# A computational survey of elastic constant C33, estimated Vickers hardness and Poisson's ratio in crystals of three elements

Using PET-OMAD-S within UPET, we calculated the elastic constant C33, estimated Vickers hardness and Poisson's ratio of 8 crystals of three elements. The results are collected in the table.

```
crystal   structure  C33 (GPa)  estimated Vickers hardness (GPa)  Poisson's ratio
In3SbP2       I-4m2      75.29                              3.52           0.3122
In5As3N2        R3m     138.57                              3.78           0.3399
In5As4P         R3m     102.19                              3.91           0.2973
AlIn6As7      I-4m2      76.57                              3.95           0.2952
GaAlSb2       I-42d      73.56                              4.24           0.2561
Al3GaSb4      P-4m2      73.61                              4.29           0.2501
SiGe2C        P-4m2     187.46                              9.90           0.2523
B2AsN         P-4m2     342.26                             19.21           0.2327
```

The data indicate an inverse tendency: where the Poisson's ratio is higher, the estimated Vickers hardness is mostly lower. One departure from the trend concerns In5As3N2 and In3SbP2: the Poisson's ratio of In5As3N2 is higher (0.3399 versus 0.3122), yet its estimated Vickers hardness (3.78 GPa) is higher than that of In3SbP2 (3.52 GPa). For the 4 entries that contain indium, the mean Poisson's ratio amounts to 0.3111, as against 0.2478 for the rest. Of all entries, In5As3N2 shows the highest Poisson's ratio, 0.3399, whereas the Poisson's ratio of B2AsN, 0.2327, is the lowest.